Calculations with PET-OMAD-S in UPET 0.3.1 give the surface energy and mean nearest-neighbour distance shown here. The set holds 8 films with (11-20) faces that contain copper.

\begin{tabular}{lrrrr}
\hline
crystal & crystal structure & film & surface energy (J/m²) & mean nearest-neighbour distance (Å) \\
\hline
CuRhO2(11-20) & R-3m & 9.2 Å & 1.42 & 1.85 \\
HfCu2P2(11-20) & P-3m1 & 9.4 Å & 1.28 & 2.33 \\
Al7Cu(11-20) & R-3m & 4.3 Å & 1.17 & 2.71 \\
GaCuO2(11-20) & P6\_3/mmc & 4.5 Å & 1.12 & 1.83 \\
CuAgAuSn(11-20) & P3m1 & 4.2 Å & 0.87 & 2.57 \\
GaCuSeS(11-20) & P3m1 & 3.9 Å & 0.21 & 2.26 \\
LiCuBrCl(11-20) & P3m1 & 15.5 Å & 0.04 & 2.31 \\
Cu2AsBr(11-20) & P3m1 & 7.1 Å & -0.03 & 2.31 \\
\hline
\end{tabular}

Compare mean nearest-neighbour distance with surface energy. No clear pattern emerges in this table. HfCu2P2(11-20) and LiCuBrCl(11-20) have nearly the same mean nearest-neighbour distance, 2.33 Å and 2.31 Å. Their surface energy differs clearly: 1.28 J/m² against 0.04 J/m².